The following 10 crystals that contain niobium are listed with their formation energies, as calculated in VASP with PBE. Mean atomic masses are taken from the formulas, not from the calculations.

```
crystal      structure  mean atomic mass (u)  formation energy (eV/atom)
Ti3NbO8           Pmm2                    30                       -2.93
Li2Nb2ZnO7      I4/mmm                    31                       -2.18
HfTi2Nb3N6        Pmm2                    53                       -1.38
Nb2CN            Fd-3m                    53                       -0.85
TaNb3N4             Pm                    64                       -0.80
TiNb2C3           Immm                    45                       -0.74
Ta5NbB4           P4/m                   104                       -0.67
Nb3Co3Si2Ge      P-62m                    65                       -0.54
TaNb2Sb3            Cm                   122                       -0.09
Hf5Nb               Cm                   164                        0.09
```

The formation energy of Hf5Nb, 0.09 eV/atom, is the highest in the table. That of Ti3NbO8, -2.93 eV/atom, is the lowest. As a tendency, mean atomic mass is higher in crystals whose formation energy is higher. Against the tendency: formation energy -0.74 eV/atom for TiNb2C3 and -1.38 eV/atom for HfTi2Nb3N6, mean atomic mass 45 u and 53 u. The mean atomic mass of TiNb2C3 is thus lower despite its higher formation energy.